We calculated the lattice parameter a and density of 10 crystals of space group Pmn2_1 with revPBE, using SIESTA. The values are collected below. The mean atomic mass is not a calculated result. It follows from the formula.

\begin{tabular}{lrrr}
\hline
crystal & a (Å) & density (g/cm³) & mean atomic mass (u) \\
\hline
PdPtSi2 & 3.553 & 9.599 & 89.42 \\
NiPtSiGe & 3.602 & 9.845 & 88.62 \\
NiPdSiGe & 3.471 & 7.461 & 66.46 \\
Zn2SeS & 4.031 & 4.342 & 60.45 \\
CoNiSiGe & 3.222 & 7.013 & 54.59 \\
TiNiSiGe & 3.899 & 6.029 & 51.82 \\
Li2AlAuN2 & 2.959 & 5.946 & 44.31 \\
Mg2SeS & 4.201 & 2.530 & 39.91 \\
Li2AlAgN2 & 3.255 & 4.368 & 29.46 \\
Li2AlCuN2 & 3.236 & 3.688 & 22.07 \\
\hline
\end{tabular}

In this set, the mean atomic mass does not follow the lattice parameter a in any clear way. Down the group, the lattice parameter a goes up at some steps and down at others (Li2AlCuN2 3.236 Å, Li2AlAgN2 3.255 Å, Li2AlAuN2 2.959 Å).